Using VASP 6.6.1 with PBE, we computed the band gap, minimum optical phonon frequency and volume per atom of 13 crystals that contain sulfur. The table gives the values.

```
crystal            band gap (eV)  min. optical phonon at Γ (cm⁻¹)  volume per atom (Å³)
Mg4Se3S (R3m)               2.57                            42.71                  25.9
MgZn3S4 (Pmm2)              2.27                            73.52                  20.9
CsCu3S2 (P-3m1)             1.76                            50.94                  28.6
K4GeCS6 (P-62m)             1.57                            31.64                  29.3
K2S3 (Cmc2_1)               1.31                            56.86                  28.5
RbMg2AsS (I-4m2)            0.85                            46.21                  31.1
ZrHfS4 (P-4m2)              0.83                           -69.32                  20.6
HfS2 (Pa-3)                 0.53                           -73.66                  20.7
Zn5TeSeS3 (R3m)             0.23                            33.87                  22.6
ZnHg2Te2S (P3m1)            0.00                            19.20                  31.1
NaMo3S3 (P6_3/m)            0.00                          -552.28                  19.9
MgHg3Te2S2 (P3m1)           0.00                            17.01                  30.7
ZnHgTeS (P-4m2)             0.00                            13.42                  28.0
```

At the top of the range for minimum optical phonon frequency was MgZn3S4 with 73.52 cm⁻¹. At the bottom was NaMo3S3 with -552.28 cm⁻¹. Crystals with a larger band gap mostly had a higher minimum optical phonon frequency as well, though not in every case. The trend did not hold for HfS2 and ZnHg2Te2S: HfS2 had the larger band gap (0.53 eV, against 0.00 eV for ZnHg2Te2S), but its minimum optical phonon frequency, -73.66 cm⁻¹, was lower than that of ZnHg2Te2S, 19.20 cm⁻¹. A negative entry in the phonon table marked an imaginary frequency, and such an entry showed that the structure was not stable in this form.